# Table of band gaps for crystals of two elements

This table reports calculated band gaps for 11 crystals of two elements. The calculations were made with HLE17 in VASP 6.6.1. All structures had first been relaxed using r2SCAN+rVV10. Unlike the other columns, the mean atomic mass was not calculated but derived from the formula of each crystal.

| crystal | structure | mean atomic mass (u) | band gap (eV) |
|---|---|---|---|
| BN | wurtzite | 12.4 | 6.69 |
| BN | zinc blende | 12.4 | 5.72 |
| BN | P-6m2 | 12.4 | 5.22 |
| BN | P6_3/mmc | 12.4 | 5.17 |
| BN | Fmm2 | 12.4 | 4.49 |
| SnO | Pmn2_1 | 67.4 | 2.14 |
| ZnS | Cmcm | 48.7 | 1.36 |
| BP | P6_3/mmc | 20.9 | 1.23 |
| SnS | Cmcm | 75.4 | 1.00 |
| NiO | rock salt | 37.3 | 0.55 |
| Si2Te | Cmcm | 61.3 | 0.35 |

At 6.69 eV, the band gap of BN (wurtzite) is the largest in the set. The smallest band gap belongs to Si2Te, with 0.35 eV. A larger band gap usually goes with a lower mean atomic mass in this table. SnO does not fit this tendency: its band gap is larger than that of NiO (2.14 eV against 0.55 eV), yet its mean atomic mass is higher (67.4 u against 37.3 u). SnS and Si2Te also depart from the tendency. Although the band gap of SnS is larger, at 1.00 eV compared with 0.35 eV for Si2Te, its mean atomic mass (75.4 u) is higher than that of Si2Te (61.3 u). Crystals that contain nitrogen, of which there are 5, average 5.46 eV in band gap, while the others average 1.10 eV.